Results for crystals of space group P4/mmm: density and formation energy

Using UPET at the PET-MAD-S 1.6 level, we obtain the density and formation energy of 10 crystals of space group P4/mmm, listed in the table. We compute the mean atomic mass from the formula rather than from the simulations.

```
crystal     density (g/cm³)  mean atomic mass (u)  formation energy (eV/atom)
TiInRu2                9.75                 91.21                      −0.454
TiNbC2                 6.35                 41.20                      −0.897
NaLiBr2                3.32                 47.43                      −1.846
TaNbRu2               12.42                119.00                      −0.316
LiCu4Sb2P              5.40                 66.95                      −0.031
NaSnBr2Cl              3.05                 67.39                      −1.170
TaAl4W                 8.46                 78.79                      −0.098
CdGe3Te2S2             5.63                 81.20                      −0.118
NaSc2AgTe4             5.63                 91.40                      −1.022
TaMo5                 11.36                110.12                      −0.078
```

In most cases a higher mean atomic mass comes with a higher density. NaSnBr2Cl departs from this tendency. Its mean atomic mass is higher than that of TiNbC2 (67.39 u against 41.20 u), but its density is lower (3.05 g/cm³ against 6.35 g/cm³).

The crystal NaSnBr2Cl is less dense than TiNbC2 even though its atoms are heavier. The reason is that they take up more room, 36.63 Å³ per atom against 10.78 Å³, and density is the mean atomic mass divided by the volume per atom. A further exception appears for NaSc2AgTe4 and TaAl4W. Although NaSc2AgTe4 has the higher mean atomic mass, with 91.40 u against 78.79 u for TaAl4W, the calculation gives NaSc2AgTe4 a density of 5.63 g/cm³, which is lower than the 8.46 g/cm³ of TaAl4W. Here the heavier atoms of NaSc2AgTe4 do not make it denser than TaAl4W. They occupy 26.96 Å³ each against 15.47 Å³, and with density defined as mean atomic mass over volume per atom, this explains why NaSc2AgTe4 is less dense. The 3 crystals that contain tantalum have a mean density of 10.75 g/cm³, and the others have one of 5.59 g/cm³.

Whether each crystal can be made lies outside what these calculations show, and some exist only on paper.